**Calculated maximum atomic spin moments of crystals of two elements**

The table lists the maximum atomic spin moments of 9 crystals of two elements, calculated with PBEsol+U in VASP. The geometries come from a prior relaxation with PBEsol. The mean atomic mass is taken from the formulas. It is not an output of the calculations.

```json
[
  {"crystal": "GdFe3", "structure": "R-3m", "max. spin moment of an atom (μB)": 6.80, "mean atomic mass (u)": 81},
  {"crystal": "ErNb", "structure": "WC type", "max. spin moment of an atom (μB)": 2.99, "mean atomic mass (u)": 130},
  {"crystal": "Gd2O3", "structure": "R-3c", "max. spin moment of an atom (μB)": 6.85, "mean atomic mass (u)": 72},
  {"crystal": "Gd2C", "structure": "R-3m", "max. spin moment of an atom (μB)": 7.06, "mean atomic mass (u)": 109},
  {"crystal": "CrF2", "structure": "P2_1/c", "max. spin moment of an atom (μB)": 3.76, "mean atomic mass (u)": 30},
  {"crystal": "Gd2O3", "structure": "P-3m1", "max. spin moment of an atom (μB)": 6.85, "mean atomic mass (u)": 72},
  {"crystal": "Gd2O3", "structure": "Ia-3", "max. spin moment of an atom (μB)": 6.85, "mean atomic mass (u)": 72},
  {"crystal": "NdGa3", "structure": "Cu3Au type", "max. spin moment of an atom (μB)": 2.86, "mean atomic mass (u)": 88},
  {"crystal": "FeF2", "structure": "rutile", "max. spin moment of an atom (μB)": 3.83, "mean atomic mass (u)": 31}
]
```

Within these crystals, the maximum atomic spin moment gives little guide to the mean atomic mass. The maximum atomic spin moment is largest for Gd2C, at 7.06 μB, and smallest for NdGa3, at 2.86 μB.